Listed below are 9 crystals of two elements with their volume per atom and minimum direct gap, as obtained from PBEsol calculations in GPAW.

```
crystal  structure  volume per atom (Å³)  minimum direct gap (eV)
Ca3Sb2       P-3m1                 31.91                      1.0
NiF2      P4_2/mnm                 10.91                      1.1
SiO2          Ima2                 18.11                      6.0
SrO      NiAs type                 16.65                      3.0
Sc2O3         R-3m                 21.45                      2.3
ZnO       P4_2/mnm                 12.34                      0.7
Li3P         Fm-3m                 13.06                      3.2
TiO2        C222_1                 24.26                      3.3
Ba5P4         Pnma                 31.65                      0.9
```

Of all entries, Ca3Sb2 has the largest volume per atom, 31.91 Å³, and NiF2 the smallest volume per atom, 10.91 Å³. Sorting the entries by volume per atom does not bring the minimum direct gap into any clear order.